# Minimum direct gaps for a set of crystals that contain strontium

We calculated the minimum direct gaps for 12 crystals that contain strontium and collected the results in the table below. The method was PBE0, and the program was VASP. As a first step, done beforehand, the crystal structures had been relaxed with PBE. We did not calculate the mean atomic mass. It came straight from the formula of each crystal.

| crystal | minimum direct gap (eV) | mean atomic mass (u) |
|---|---|---|
| Sr2ZrTiO6 (P4mm) | 4.6 | 41 |
| SrCaSn2O6 (P4/mmm) | 4.4 | 46 |
| SrCaTi2O6 (Cmcm) | 4.2 | 32 |
| SrTiO3 (I4/mcm) | 4.1 | 37 |
| Sr2TiPbO6 (I4/m) | 3.7 | 53 |
| SrMg2N2 (P-3m1) | 3.5 | 33 |
| Sr3Ti2PbO9 (P4/mmm) | 3.3 | 47 |
| Sr2TiPbO6 (P4mm) | 3.2 | 53 |
| K5Sr2Sb3 (I4/mmm) | 1.7 | 74 |
| K5Sr2P3 (Fmmm) | 1.7 | 46 |
| K5Sr2As3 (I4/mmm) | 1.4 | 60 |
| Sr3SnO (Pm-3m) | 0.3 | 80 |

The minimum direct gap was largest for Sr2ZrTiO6 at 4.6 eV and smallest for Sr3SnO at 0.3 eV. The mean atomic mass and the minimum direct gap tended to move in opposite directions. Crystals whose mean atomic mass was higher mostly had a minimum direct gap that was smaller.

The trend breaks for SrCaSn2O6 and SrMg2N2. Although the mean atomic mass of SrCaSn2O6 is higher (46 u, compared with 33 u for SrMg2N2), the minimum direct gap of SrCaSn2O6 is larger (4.4 eV, compared with 3.5 eV). Sr2TiPbO6 (I4/m) was also an exception: its mean atomic mass was higher than that of K5Sr2P3 (53 u against 46 u), yet its minimum direct gap was larger (3.7 eV against 1.7 eV). We split the table into two groups. The 3 crystals that contain potassium had a mean minimum direct gap of 1.6 eV, and the rest had a mean of 3.5 eV.